## Computed gap between filled and empty levels and maximum atomic spin moment across point defects in crystals that contain silicon

Calculations with PBEsol+D3(BJ) in SIESTA 5.4.2 provided the gap between filled and empty levels and maximum atomic spin moment of 11 point defects in crystals that contain silicon, which are summarized in the table below. The crystal structures used here had been relaxed beforehand with PBE.

| crystal | crystal structure | defect | gap between filled and empty levels (eV) | max. spin moment of an atom (μB) |
|---|---|---|---|---|
| SiGeN2O | Cm | Ge vacancy, −1.5% biaxial strain in the (001) plane, cell of 34 atoms | 0.323 | 0.8 |
| Ge2SiN4 | P2_1/m | C-doped, cell of 28 atoms | 0.292 | 0.7 |
| Li4SiO4 | P-1 | N-doped, cell of 36 atoms | 0.297 | 0.7 |
| Si3N4 | I-43d | Si vacancy, cell of 27 atoms | 0.000 | 0.5 |
| Si5GeN8 | Pm | S-doped, cell of 28 atoms | 0.111 | 0.5 |
| SiO2 | C2 | B-doped, cell of 24 atoms | 0.347 | 0.5 |
| Mg2SiGeN4 | Pc | N vacancy (site 4 of 4), cell of 31 atoms | 0.222 | 0.3 |
| Al2Ga2SiO8 | Cm | Zn-doped, cell of 26 atoms | 0.000 | 0.2 |
| Mg2SiSnN4 | C2 | Al-doped, cell of 32 atoms | 0.000 | 0.2 |
| Si2SnO6 | C2 | Al-doped, cell of 36 atoms | 0.000 | 0.1 |
| Mg4Si3SnN8 | C2 | Ga-doped, cell of 32 atoms | 0.000 | 0.1 |

The gap between filled and empty levels and the maximum atomic spin moment tend to rise together: a larger gap between filled and empty levels usually comes with a larger maximum atomic spin moment. An exception is found in B-doped SiO2 and C-doped Ge2SiN4. The gap between filled and empty levels is 0.347 eV for B-doped SiO2 and 0.292 eV for C-doped Ge2SiN4, so B-doped SiO2 has the larger gap between filled and empty levels, while its maximum atomic spin moment, 0.5 μB, is smaller than that of C-doped Ge2SiN4, 0.7 μB. A further exception appears for the N vacancy in Mg2SiGeN4 and the Si vacancy in Si3N4. Here the N vacancy in Mg2SiGeN4 has a larger gap between filled and empty levels, 0.222 eV compared with 0.000 eV, but a maximum atomic spin moment that is smaller, 0.3 μB compared with 0.5 μB.